## Crystals of four elements: calculated elastic constant C12, elastic constant C33, Debye temperature and minimum optical phonon frequency

Calculations with PET-OMat-S in UPET 0.3.1 supply the elastic constant C12, elastic constant C33, Debye temperature and minimum optical phonon frequency of the 8 crystals of four elements gathered in the following table.

```
crystal,structure,C12 (GPa),C33 (GPa),elastic Debye temperature (K),min. optical phonon at Γ (cm⁻¹)
HfNb2CN2,P3m1,150,368,539.9,108.4
Sc2AlIn3N6,P31m,111,205,453.2,124.5
ZrTi2MnO6,R3,149,224,515.8,147.7
Al3GaB2Sb6,P31m,34,127,291.5,51.6
Ga5Sb2As2P,R3m,31,113,288.9,34.9
CoPd3Si2Ge2,P4mm,58,251,344.1,39.3
GaAgHg2Te4,I-42m,30,45,153.4,24.3
ZrHfAl2Au2,P-62m,85,181,292.0,75.0
```

Crystals with a higher elastic constant C12 mostly have a higher minimum optical phonon frequency as well. For HfNb2CN2, the elastic constant C12 of 150 GPa exceeds the 111 GPa of Sc2AlIn3N6, yet its minimum optical phonon frequency is lower, 108.4 cm⁻¹ against 124.5 cm⁻¹, contrary to the trend. Of the crystals listed, ZrTi2MnO6 has the highest minimum optical phonon frequency, 147.7 cm⁻¹, and GaAgHg2Te4 the lowest, 24.3 cm⁻¹.